The table lists band gap, mean nearest-neighbour distance and formation energy for 12 crystals of space group C2, calculated with r2SCAN in VASP. Unlike the other columns, the mean atomic mass follows from the formula alone.

```
crystal         mean atomic mass (u)  band gap (eV)  mean nearest-neighbour distance (Å)  formation energy (eV/atom)
Mg10TlCd                        46.7           0.00                               3.1103                      -0.028
ZnCd6Hg3Te8Se2                 126.0           0.51                               2.7446                      -0.478
CaAlInTe2S2                     71.6           2.76                               2.4586                      -1.128
Ni4WMo3S16                      50.8           0.00                               2.2929                      -0.430
TiSiO4                          23.3           4.11                               1.6947                      -3.116
Si3Ge5Sn2C10                    40.2           1.54                               1.9644                       0.253
Nb4AsP3                         67.4           0.00                               2.5449                      -1.019
ZrHfTi2Si6Ge2                   56.6           0.00                               2.6082                      -0.453
Y3Sc3Ta2O14                     44.9           4.00                               2.0452                      -3.673
Rb2GePbO4                       64.3           2.99                               2.1200                      -1.628
Zr3HfSe7S                       86.4           0.51                               2.6067                      -1.466
HfTiSi3Ge                       63.9           0.00                               2.6035                      -0.440
```

The mean nearest-neighbour distance spans from 1.6947 Å for TiSiO4 to 3.1103 Å for Mg10TlCd. A larger band gap mostly goes with a smaller mean nearest-neighbour distance. This does not hold for ZnCd6Hg3Te8Se2 and Ni4WMo3S16. Although ZnCd6Hg3Te8Se2 has the larger band gap (0.51 eV against 0.00 eV), its mean nearest-neighbour distance of 2.7446 Å is larger than the 2.2929 Å of Ni4WMo3S16.